### Fermi velocity and density for a set of crystals that contain nitrogen

We report the Fermi velocity and density of 6 crystals that contain nitrogen, calculated at the PBEsol level with VASP.

```
crystal,mean Fermi velocity (×10⁵ m/s),density (g/cm³)
EuSiN2 (P3m1),1.4,6.42
TiCrCN (R3m),2.3,5.83
NiSiN2 (P3m1),2.6,4.90
TiPbN2 (R-3m),3.2,9.21
TaNbN2 (P-6m2),4.6,12.00
TiTaCN (R3m),6.8,10.34
```

We find the lowest density for NiSiN2, 4.90 g/cm³, and the highest for TaNbN2, 12.00 g/cm³. Crystals with a higher density tend to have a higher Fermi velocity as well. This does not hold for EuSiN2 and NiSiN2: EuSiN2 has the higher density (6.42 g/cm³ against 4.90 g/cm³), but its Fermi velocity is lower (1.4 ×10⁵ m/s against 2.6 ×10⁵ m/s).